Below are 16 crystals of three elements. Their density and formation energy come from optB88-vdW calculations run in VASP.

```
crystal                density (g/cm³)  formation energy (eV/atom)
Si5Ge2C3 (P3m1)                  3.795                      0.1414
ScGaP2 (R-3m)                    4.012                     -0.6418
NbSnS4 (P-6m2)                   4.413                     -0.7086
Ga4PN3 (P-43m)                   5.314                     -0.3646
GaAgTe2 (I-42d)                  5.729                     -0.2400
LiSnBi (half-Heusler)            5.737                     -0.1063
ZrMoN2 (P312)                    7.972                     -1.1109
NbMoN2 (P-6m2)                   8.438                     -0.8668
CuBiO2 (P4mm)                    8.685                     -0.9117
Zr2HfN3 (I4/mmm)                 9.307                     -1.9813
In3Ni2Au (Cmmm)                  9.442                     -0.1699
GaBiN2 (R-3m)                    9.544                      0.4097
AuBiO2 (P4mm)                   11.406                     -0.5245
WMoN2 (P3m1)                    12.466                     -0.4905
Ta3B2C (Amm2)                   13.124                     -0.3638
TaCuW2 (P4mm)                   16.254                      0.1467
```

Sorted by formation energy, the crystals show no clear pattern in their densities. With a formation energy of -0.3646 eV/atom for Ga4PN3 and -0.3638 eV/atom for Ta3B2C, the two are close in formation energy. Their densities, 5.314 g/cm³ and 13.124 g/cm³, are not. Of the crystals in the table, GaBiN2 has the highest formation energy, 0.4097 eV/atom, and Zr2HfN3 the lowest, -1.9813 eV/atom.